The following table reports calculated density and volume per atom for 14 elemental crystals. The calculations were made with PBE, and VASP was used throughout.

```
crystal	density (g/cm³)	volume per atom (Å³)
W (Pbcm)	18.4	17
Tl (Cmmm)	10.0	34
Cu (R-3m)	8.8	12
Sn (P2_13)	7.0	28
Sn (R-3)	7.0	28
Zn (Cmmm)	6.0	18
Br (fcc)	5.0	26
B (bcc)	2.9	6
B (diamond)	2.2	8
F (Cmce)	1.9	16
Cs (Cc)	1.9	116
Mg (P2_1/m)	1.7	23
Mg (P6_422)	1.4	28
N (P1)	0.8	29
```

Within this set of crystals, the density shows no evident dependence on the volume per atom. In units of g/cm³, the density is 1.6605 times the mean atomic mass in u divided by the volume per atom in Å³.